The table below lists transverse speed of sound, elastic constant C11 and bulk modulus for 9 crystals of space group R3, calculated with MACE-MPA-0 in MACE 0.3.16.

```
crystal	transverse speed of sound (km/s)	C11 (GPa)	bulk modulus (GPa)
Li4TaV2BiO12	2.955	170	95.07
Ti3VO6	3.567	276	206.35
Si5Ge2PbC4	2.746	146	96.67
La2MgHfO6	2.994	246	104.05
Na3PH6O7	2.912	68	43.05
LuTaPb2O6	1.974	187	110.63
Zr3Si3N8	3.742	216	128.19
LuScAl2O6	3.942	328	188.39
ScFe2BiO6	2.946	238	131.74
```

Ti3VO6 has the highest bulk modulus here, at 206.35 GPa, and Na3PH6O7 the lowest, at 43.05 GPa. Broadly, a higher bulk modulus comes with a higher elastic constant C11 in this table, although the pattern is not strict. For Zr3Si3N8 and La2MgHfO6 the order is different: Zr3Si3N8 has the higher bulk modulus (128.19 GPa versus 104.05 GPa), while its elastic constant C11 (216 GPa) is lower than that of La2MgHfO6 (246 GPa). These results say nothing about whether every one of these crystals can actually be made, and some are known only from calculations.